# Crystals that contain hydrogen, computed minimum direct gaps

The table lists minimum direct gaps for 8 crystals that contain hydrogen, calculated with PBEsol in ABINIT. Mean atomic mass follows directly from composition and needs no calculation.

```
crystal	structure	minimum direct gap (eV)	mean atomic mass (u)
CaH2	Pnma	3.6	14.0
RbGaH8N4	P4/n	3.2	15.7
Mg3ReH7	P6_3/mmc	2.6	24.2
Ca3ReH7	P6_3/mmc	1.3	28.5
Sr3ReH7	P6_3/mmc	0.9	41.5
TaHO3	R-3	3.0	46.0
Ba3ReH7	P6_3/mmc	0.6	55.0
CsH	rock salt	2.1	67.0
```

The table shows mean atomic mass falling as minimum direct gap rises. Crystals with a larger minimum direct gap mostly have a lower mean atomic mass. An exception: TaHO3 has a larger minimum direct gap than Ca3ReH7 (3.0 eV, 1.3 eV), while its mean atomic mass of 46.0 u is higher than the 28.5 u of Ca3ReH7. The largest minimum direct gap in the table belongs to CaH2 (3.6 eV), the smallest to Ba3ReH7 (0.6 eV).